Comparing mean nearest-neighbour distance, density and minimum direct gap among crystals of three elements

For 16 crystals of three elements, the mean nearest-neighbour distance, density and minimum direct gap were computed with rSCAN. The program used was VASP 6.6.1. The table summarises the results. The column of mean atomic masses requires no calculation of this kind, since it is determined by the formula alone.

\begin{tabular}{lrrrr}
\hline
crystal & mean atomic mass (u) & mean nearest-neighbour distance (Å) & density (g/cm³) & minimum direct gap (eV) \\
\hline
Cs2SnI6 (Fm-3m) & 127.3 & 3.1748 & 4.58 & 0.418 \\
K2PtBr6 (P4/mnc) & 83.6 & 2.6966 & 4.52 & 1.577 \\
LiGaTe2 (I-42d) & 83.0 & 2.6662 & 4.58 & 2.128 \\
Ba4CdO5 (I4/m) & 74.2 & 2.5437 & 6.34 & 2.638 \\
ZnCdSe2 (P3m1) & 83.9 & 2.5079 & 5.41 & 1.183 \\
Al2AsP (R3m) & 40.0 & 2.3909 & 3.07 & 2.607 \\
Cd2HgF6 (P-3m1) & 59.9 & 2.3336 & 7.39 & 2.516 \\
Li5NCl2 (R-3m) & 15.0 & 2.1847 & 1.84 & 2.627 \\
HfPbO3 (P4mm) & 86.7 & 2.1355 & 10.22 & 3.074 \\
InAgO2 (R-3m) & 63.7 & 2.1052 & 7.16 & 1.500 \\
SrTiO3 (I4/mcm) & 36.7 & 2.0990 & 5.10 & 2.307 \\
Zr3HfO8 (P-4m2) & 48.3 & 2.0687 & 7.19 & 4.674 \\
HfTiO4 (Pmmm) & 48.4 & 1.9975 & 7.03 & 2.264 \\
Ti3Si5C8 (P-4) & 23.8 & 1.9165 & 3.48 & 1.310 \\
SiGeO4 (I-4) & 27.5 & 1.6413 & 2.97 & 5.484 \\
AlPO4 (P3\_221) & 20.3 & 1.5575 & 2.62 & 6.610 \\
\hline
\end{tabular}

- The mean nearest-neighbour distance ranges from 1.5575 Å for AlPO4 to 3.1748 Å for Cs2SnI6.
- In most cases, a crystal whose mean atomic mass is higher also has a mean nearest-neighbour distance that is larger.
- The trend does not hold for HfTiO4 and Li5NCl2. Although the mean atomic mass of HfTiO4 is higher (48.4 u compared with 15.0 u), its mean nearest-neighbour distance of 1.9975 Å is smaller than the 2.1847 Å of Li5NCl2.